**Results for point defects in crystals that contain silicon: density of states near the Fermi level and defect formation energy**

Using VASP at the PBE level, we obtain the density of states near the Fermi level and defect formation energy of 8 point defects in crystals that contain silicon, listed in the table.

| crystal | crystal structure | defect | DOS within 0.4 eV of the Fermi level (states/eV per atom) | defect formation energy (eV) |
|---|---|---|---|---|
| Pt2Si3 | P6_3/mmc | Si-on-Pt antisite, cell of 30 atoms | 0.30 | 2.88 |
| CaZn2Si2 | Imm2 | Si vacancy (4-fold site), cell of 24 atoms | 0.29 | 0.52 |
| V2Si3C5 | P3m1 | C-on-Si antisite (site 3 of 3), cell of 40 atoms | 0.40 | 3.76 |
| TiTaSi4 | F222 | Ta-on-Ti antisite, cell of 36 atoms | 0.30 | 0.45 |
| YNbBe2Si2 | P-3m1 | Be-on-Si antisite, cell of 24 atoms | 0.29 | 1.09 |
| Ti3TaSi4 | Pmmm | Ta vacancy, cell of 31 atoms | 0.64 | 1.25 |
| Ti3NbSi4 | Pmmm | Ti vacancy (site 3 of 3), cell of 31 atoms | 0.63 | 1.91 |
| W2MoSi5Ge | Cm | Si-on-W antisite (next to 1 Ge and 9 Si), cell of 27 atoms | 0.26 | 4.29 |

The largest value of the density of states near the Fermi level belongs to the Ta vacancy in Ti3TaSi4 (0.64 states/eV per atom) and the smallest to the Si-on-W antisite in W2MoSi5Ge (0.26 states/eV per atom). Comparing the defect formation energy with the density of states near the Fermi level, we see no consistent pattern. For the 3 crystals that contain titanium, the mean density of states near the Fermi level is 0.52 states/eV per atom, compared with 0.31 states/eV per atom for the rest.